The following table holds the density, elastic constant C12, lattice parameter c and elastic constant C11 of 11 crystals of space group P-42m. Each value was obtained from a SevenNet-l3i5 calculation in SevenNet 0.13.0.

<table>
<tr><th>crystal</th><th>density (g/cm³)</th><th>C12 (GPa)</th><th>c (Å)</th><th>C11 (GPa)</th></tr>
<tr><td>HfNb3O8</td><td>7.3</td><td>159.26</td><td>5.1878</td><td>321</td></tr>
<tr><td>TaCuAg2Te4</td><td>6.2</td><td>9.90</td><td>6.0717</td><td>24</td></tr>
<tr><td>Zr2HfGeSe8</td><td>6.2</td><td>70.05</td><td>6.6360</td><td>104</td></tr>
<tr><td>ZrHf2TiS8</td><td>5.1</td><td>64.44</td><td>6.2390</td><td>140</td></tr>
<tr><td>AlGa2AsN4</td><td>5.1</td><td>124.92</td><td>4.5880</td><td>200</td></tr>
<tr><td>YAlGa2N4</td><td>4.9</td><td>132.93</td><td>4.6453</td><td>203</td></tr>
<tr><td>Zr2HfGeS8</td><td>4.7</td><td>72.17</td><td>6.2918</td><td>139</td></tr>
<tr><td>ScAlGa2N4</td><td>4.5</td><td>128.55</td><td>4.5621</td><td>214</td></tr>
<tr><td>Al2GaAsN4</td><td>4.4</td><td>123.14</td><td>4.5927</td><td>199</td></tr>
<tr><td>YAl2GaN4</td><td>4.3</td><td>126.27</td><td>4.7775</td><td>196</td></tr>
<tr><td>Si6SnC</td><td>3.3</td><td>74.78</td><td>5.1685</td><td>130</td></tr>
</table>

The elastic constant C11 is highest for HfNb3O8 (321 GPa). It is lowest for TaCuAg2Te4 (24 GPa). As a rule, a higher elastic constant C12 goes with a higher elastic constant C11, though the rule need not hold for every pair. Compare Si6SnC with ZrHf2TiS8. The elastic constant C12 is 74.78 GPa for Si6SnC and 64.44 GPa for ZrHf2TiS8. The elastic constant C11, however, is 130 GPa for Si6SnC and 140 GPa for ZrHf2TiS8, so it is lower for Si6SnC.